Scope: 10 crystals that contain tantalum. Quantities: c-axis phonon-limited resistivity at 300 K and volume per atom. Method: PBEsol, run in the unnamed plane-wave code.

| crystal | c-axis phonon-limited resistivity at 300 K (μΩ cm) | volume per atom (Å³) |
|---|---|---|
| TaNbMo (I4mm) | 12.6 | 16.7 |
| Ta2Al3Pt (P6_3/mmc) | 10.4 | 15.2 |
| TaW3 (P4_2/mmc) | 27.9 | 16.4 |
| TaWMoAs3 (R3) | 12.9 | 16.2 |
| TiTaAlRh (P4mm) | 47.3 | 15.5 |
| Ta2Mo2CN (I-4m2) | 27.7 | 12.6 |
| TaW3 (P4/mmm) | 3.9 | 16.1 |
| BaNaTa2O6 (P4/mmm) | 11.9 | 12.9 |
| TiTaB2 (P4/mmm) | 6.1 | 11.6 |
| TaMoN (P3m1) | 26.3 | 12.7 |

TaNbMo has the largest volume per atom in the table, 16.7 Å³, and TiTaB2 the smallest, 11.6 Å³. The c-axis phonon-limited resistivity at 300 K does not follow the volume per atom in any clear way here. The 3 crystals that contain tungsten have a mean volume per atom of 16.2 Å³. The others average 13.9 Å³.